Calculations with LDA in VASP 6.6.1 gave the density of states near the Fermi level and work function of 10 films that contain oxygen. These values are collected in the table. Before these calculations, the structures had been relaxed with r2SCAN.

| crystal | crystal structure | film | DOS within 0.2 eV of the Fermi level (states/eV per atom) | work function (eV) |
|---|---|---|---|---|
| AuO(001) | C2/c | 10.2 Å | 0.74 | 6.194 |
| IrO2(110) | Pa-3 | 8.6 Å | 0.68 | 5.604 |
| CuO(101) | P4_2/mmc | 12.6 Å | 0.62 | 5.800 |
| VO2(101) | P4_2/mnm | 11.9 Å | 0.58 | 5.325 |
| Ba2IrO4(001) | I4/mmm | 13.2 Å | 0.55 | 2.432 |
| RuO2(001) | rutile | 7.7 Å | 0.51 | 4.763 |
| Ba2MoO4(001) | I4/mmm | 13.5 Å | 0.45 | 1.190 |
| Sr2CrO4(001) | I4/mmm | 6.3 Å | 0.44 | 2.776 |
| LiTiO2(001) | I4_1/amd | 8.4 Å | 0.26 | 2.808 |
| Ba2PdO3(001) | Immm | 13.2 Å | 0.16 | 2.588 |

AuO(001) has the largest work function in the table, at 6.194 eV. Ba2MoO4(001) has the smallest, at 1.190 eV. In most pairs of crystals, the one with the larger work function also has the higher density of states near the Fermi level.

LiTiO2(001) and Ba2IrO4(001) break the tendency. With 2.808 eV, the work function of LiTiO2(001) is larger than the 2.432 eV of Ba2IrO4(001). Its density of states near the Fermi level, 0.26 states/eV per atom, is lower than the 0.55 states/eV per atom of Ba2IrO4(001). Averaged over the 3 crystals that contain barium, the work function is 2.070 eV. Averaged over the others, it is 4.753 eV.